The table lists the formation energy and volume per atom of 9 crystals of three elements, calculated with PBE in SIESTA.

```
crystal    structure  formation energy (eV/atom)  volume per atom (Å³)
CrW2O9          Cmmm                     -1.8511                 14.60
ZrVN2          P-6m2                     -1.4308                 10.44
Hf4C3N          R-3m                     -1.2959                 12.46
Hf3WC4          R-3m                     -0.7636                 11.99
CoPt3Si4          Pm                     -0.6244                 14.51
ZrHfSi2         Pmmn                     -0.5253                 18.15
InCuO           Cmme                     -0.4393                 18.69
MgSc3Ag4       Im-3m                     -0.2701                 19.92
Cd3Pt3Pb2       Pmm2                     -0.0690                 21.53
```

Crystals with a higher formation energy tend to have a larger volume per atom. A deviation: Hf3WC4 has formation energy -0.7636 eV/atom and volume per atom 11.99 Å³, while CrW2O9 has formation energy -1.8511 eV/atom and volume per atom 14.60 Å³. Although the formation energy of Hf3WC4 is higher, its volume per atom is smaller.